# Density, volume per atom and isotopically pure lattice thermal conductivity at 300 K for a set of crystals that contain germanium

The calculations used PET-OMat-S in UPET 0.3.1 and cover 9 crystals that contain germanium. For each, the table gives the density, volume per atom and isotopically pure lattice thermal conductivity at 300 K.

| crystal | structure | density (g/cm³) | volume per atom (Å³) | lattice thermal conductivity at 300 K, single isotopes (W/(m K)) |
|---|---|---|---|---|
| Mg2GeO4 | spinel | 4.23 | 10.4 | 30.6 |
| SiGe5 | Imm2 | 4.66 | 23.2 | 42.2 |
| SiGe2Sn3 | P3m1 | 4.97 | 29.5 | 27.9 |
| SiGeO4 | P-42_1m | 5.14 | 8.9 | 26.6 |
| ZrGeO4 | Pmn2_1 | 5.52 | 11.4 | 7.7 |
| GeO2 | rutile | 5.93 | 9.8 | 34.2 |
| Ge3SnO8 | Immm | 6.13 | 10.5 | 16.3 |
| GeSnO4 | Cmmm | 6.33 | 11.2 | 25.0 |
| Ba2ZrGeO6 | Fm-3m | 6.50 | 13.7 | 7.6 |

SiGe5 shows the highest isotopically pure lattice thermal conductivity at 300 K, 42.2 W/(m K). At the other end, Ba2ZrGeO6 has the lowest isotopically pure lattice thermal conductivity at 300 K, 7.6 W/(m K). There is a tendency for the isotopically pure lattice thermal conductivity at 300 K to be lower where the density is higher. GeO2 and SiGe2Sn3 run against this tendency. GeO2 has the higher density of the two (5.93 g/cm³ against 4.97 g/cm³), yet its isotopically pure lattice thermal conductivity at 300 K is higher (34.2 W/(m K) against 27.9 W/(m K)). GeSnO4 and ZrGeO4 likewise run against the tendency. With 6.33 g/cm³, GeSnO4 has a higher density than ZrGeO4, which has 5.52 g/cm³. Nevertheless, the isotopically pure lattice thermal conductivity at 300 K of GeSnO4 is higher: 25.0 W/(m K) versus 7.7 W/(m K). The mean isotopically pure lattice thermal conductivity at 300 K is 32.2 W/(m K) among the 3 crystals that contain silicon and 20.2 W/(m K) among the others.